For 8 crystals that contain gadolinium, the band gaps were calculated with PBEsol, using the unnamed code. The table collects the results. The mean atomic mass in the table follows from the formula alone and needs no calculation.

```
crystal	mean atomic mass (u)	band gap (eV)
GdAg2 (I4/mmm)	124.3	0.00
GdPd3 (Pm-3m)	119.1	0.00
GdN (zinc blende)	85.6	1.11
GdN (rock salt)	85.6	0.00
Gd2O3 (P-3m1)	72.5	2.97
GdN (Imm2)	85.6	1.05
GdMn (CsCl type)	106.1	0.00
GdHO2 (P2_1/m)	47.6	3.11
```

The mean atomic mass and the band gap tend to move in opposite directions: a higher mean atomic mass usually comes with a smaller band gap. With PBEsol, calculated band gaps tend to fall below the measured values.